Below are the volume per atom and formation energy of 11 crystals of four elements. They were calculated with PET-MAD-S 1.6+D3(BJ). The program was UPET 0.3.1. Mean atomic mass comes directly from the formula. The calculations do not produce it.

```
crystal      structure  volume per atom (Å³)  mean atomic mass (u)  formation energy (eV/atom)
In2Ag2TeSe3         C2                  28.8                   101                       -0.46
Hg4Te2SeS         Amm2                  31.0                   146                       -0.20
Al2Cu2TeSe3         C2                  22.6                    68                       -0.64
BiSbTeS2          P2/m                  27.7                   104                       -0.28
Ga12Te9Se2S       P31m                  28.5                    91                       -0.48
NbAlAs2Br2          Pm                  24.6                    72                       -0.58
Al2GaAsP2         P3m1                  20.9                    43                       -0.60
Zn2Cd2TeS3        Pmm2                  24.0                    72                       -0.81
Tl2Pt4Bi3I3         Cm                  28.4                   183                       -0.35
Be2HgTe2Se        Imm2                  24.2                    92                       -0.40
TiMoN2F4          Amm2                  14.5                    31                       -2.14
```

In most cases, the crystal with the higher mean atomic mass also has the larger volume per atom. Compare BiSbTeS2 with Ga12Te9Se2S. The mean atomic mass is higher for BiSbTeS2 (104 u against 91 u). The volume per atom is smaller for BiSbTeS2 (27.7 Å³ against 28.5 Å³). This runs against the tendency. The comparison of Tl2Pt4Bi3I3 with In2Ag2TeSe3 also runs against the tendency. The mean atomic mass is 183 u for Tl2Pt4Bi3I3 and 101 u for In2Ag2TeSe3, so it is higher for Tl2Pt4Bi3I3. The volume per atom is 28.4 Å³ for Tl2Pt4Bi3I3 and 28.8 Å³ for In2Ag2TeSe3, so it is smaller for Tl2Pt4Bi3I3. Of the crystals in the table, 7 contain tellurium. For these, the volume per atom averages 26.7 Å³. For the rest, it averages 22.1 Å³. The volume per atom ranges from 14.5 Å³ for TiMoN2F4 to 31.0 Å³ for Hg4Te2SeS.